Density of states near the Fermi level, formation energy and mean nearest-neighbour distance of crystals of space group Cmmm

Table of density of states near the Fermi level, formation energy and mean nearest-neighbour distance for 14 crystals of space group Cmmm. The calculations were done in VASP with PBEsol. The column for mean atomic mass is just taken from the formula, no calculation involved.

| crystal | DOS within 0.2 eV of the Fermi level (states/eV per atom) | mean atomic mass (u) | formation energy (eV/atom) | mean nearest-neighbour distance (Å) |
|---|---|---|---|---|
| Zn2PbO4 | 0.120 | 57.42 | -1.2250 | 1.98 |
| SrCd2S3 | 0.150 | 68.10 | -0.8426 | 2.61 |
| TaAlSe2O2 | 0.186 | 66.31 | -1.5196 | 2.14 |
| MnWO4 | 0.331 | 50.46 | -1.9574 | 1.95 |
| AlSi | 0.414 | 27.53 | 0.1959 | 2.69 |
| Mg4Ni3Ag | 0.467 | 47.65 | -0.1315 | 2.65 |
| TaSO | 0.489 | 76.34 | -1.7498 | 2.17 |
| HfNb2Si3 | 0.494 | 74.76 | -0.4368 | 2.61 |
| NbWSe4 | 0.691 | 98.77 | -0.3820 | 2.50 |
| FeCo3 | 1.056 | 58.16 | 0.0313 | 2.46 |
| MnFe3 | 1.063 | 55.62 | 0.0358 | 2.40 |
| MnCo | 1.574 | 56.94 | 0.1420 | 2.40 |
| ZrTa | 1.632 | 136.09 | 0.1448 | 2.90 |
| Ni2PtRu3 | 1.634 | 102.61 | 0.1484 | 2.57 |

In most cases the crystal with the higher density of states near the Fermi level also has the higher formation energy. Not every pair follows it. For FeCo3 the density of states near the Fermi level is 1.056 states/eV per atom and for AlSi it is 0.414 states/eV per atom, but the formation energy of FeCo3 (0.0313 eV/atom) is lower than that of AlSi (0.1959 eV/atom).

AlSi comes out with the highest formation energy, 0.1959 eV/atom. The lowest formation energy belongs to MnWO4, at -1.9574 eV/atom. Splitting the table: the 4 crystals that contain oxygen average -1.6130 eV/atom in formation energy, the rest -0.1095 eV/atom. A close match in density of states near the Fermi level doesn't mean a close formation energy. Compare TaSO (0.489 states/eV per atom, -1.7498 eV/atom) with HfNb2Si3 (0.494 states/eV per atom, -0.4368 eV/atom).